The table lists the density of states near the Fermi level and degree of spin polarisation near the Fermi level of 8 crystals that contain aluminium, which we calculate with LAK in VASP. The structures come from a prior relaxation with r2SCAN. We take the mean atomic mass from the formula, so it does not depend on the calculations.

| crystal | structure | DOS within 0.2 eV of the Fermi level (states/eV per atom) | degree of spin polarisation (%) | mean atomic mass (u) |
|---|---|---|---|---|
| AlCoNi | half-Heusler | 1.2 | 69 | 48.2 |
| AlCoCu | half-Heusler | 0.9 | 59 | 49.8 |
| AlCoAg | half-Heusler | 0.8 | 53 | 64.6 |
| AlCoRu | half-Heusler | 0.6 | 59 | 62.3 |
| Mn4Al5Ni | P4/mmm | 0.5 | 15 | 41.3 |
| Mn5Al4Ga | P4/mmm | 0.5 | 44 | 45.2 |
| TiAlCu2 | P4/mmm | 0.5 | 8 | 50.5 |
| Mn4AlInB4 | Cmmm | 0.4 | 55 | 40.5 |

Of all crystals listed, AlCoNi shows the highest degree of spin polarisation near the Fermi level, at 69 %, while TiAlCu2 shows the lowest, at 8 %. The density of states near the Fermi level and the degree of spin polarisation near the Fermi level follow a common tendency, with a higher density of states near the Fermi level generally going with a higher degree of spin polarisation near the Fermi level.

Mn4Al5Ni departs from this trend: its density of states near the Fermi level is higher than that of Mn4AlInB4 (0.5 states/eV per atom against 0.4 states/eV per atom), yet its degree of spin polarisation near the Fermi level is lower (15 % against 55 %). Crystals that contain cobalt, 4 in number, reach a mean degree of spin polarisation near the Fermi level of 60 %, while the others reach 30 %.